## Crystals that contain strontium: elastic constant C11 and density

This table summarizes calculated values of elastic constant C11 and density for 9 crystals that contain strontium. Each value comes from PET-OMAD-S, as implemented in UPET 0.3.1.

```
crystal	structure	C11 (GPa)	density (g/cm³)
SrTaO3	cubic perovskite	395	8.1
BaSrZr2O6	P4/mmm	314	5.8
SrGa2Ir3	P6/mmm	248	12.8
SrZnPdSi2	I-4m2	148	5.8
SrCu2SiS4	I-42m	117	4.0
SrZnSbF	P4/nmm	97	5.8
SrAs2S6	P-31m	90	3.4
SrZn2Sb2	P-3m1	87	5.8
SrLi4Se2Br2	P4/mmm	43	3.2
```

A higher density generally goes along with a higher elastic constant C11 in this set. Not every pair follows this pattern. Although SrZn2Sb2 has a higher density than SrCu2SiS4, 5.8 g/cm³ versus 4.0 g/cm³, its elastic constant C11 of 87 GPa is lower than that of SrCu2SiS4, which is 117 GPa. In terms of density, the table spans from SrLi4Se2Br2, at 3.2 g/cm³, up to SrGa2Ir3, at 12.8 g/cm³.